### Results for films with (001) faces, work function and surface energy

For 12 films with (001) faces, the work function and surface energy were computed with PBE in GPAW 26.7.0. The table shows them.

```
crystal        crystal structure    film  work function (eV)  surface energy (J/m²)
TiSi2O6(001)                C2/c  10.1 Å                 6.9                    1.7
Cu2Sb(001)                P4/nmm   6.2 Å                 4.7                    0.4
Ta3SiGe5(001)                 C2   6.8 Å                 4.3                    1.7
Ag2Te(001)                P2_1/c  15.5 Å                 4.2                    0.3
Al3Ag(001)                  C2/m  14.9 Å                 4.2                    0.7
AlCo(001)                  P2_13   4.6 Å                 4.2                    1.9
Sn(001)                 I4_1/amd   6.5 Å                 4.1                    0.3
W(001)                       bcc   6.4 Å                 4.1                    4.0
HfSi(001)                   Pnma  10.5 Å                 4.0                    2.3
Ti2N(001)                 rutile   4.6 Å                 3.5                    2.6
LiAg(001)               I4_1/amd   9.1 Å                 3.3                    0.7
Na(001)                    Pm-3n  14.1 Å                 2.6                    0.2
```

TiSi2O6(001) has the largest work function in the table (6.9 eV). The smallest work function belongs to Na(001) (2.6 eV). I see no clear link between the work function and the surface energy here. For the 3 crystals that contain silicon, the work function averages 5.1 eV. The remaining crystals average 3.9 eV.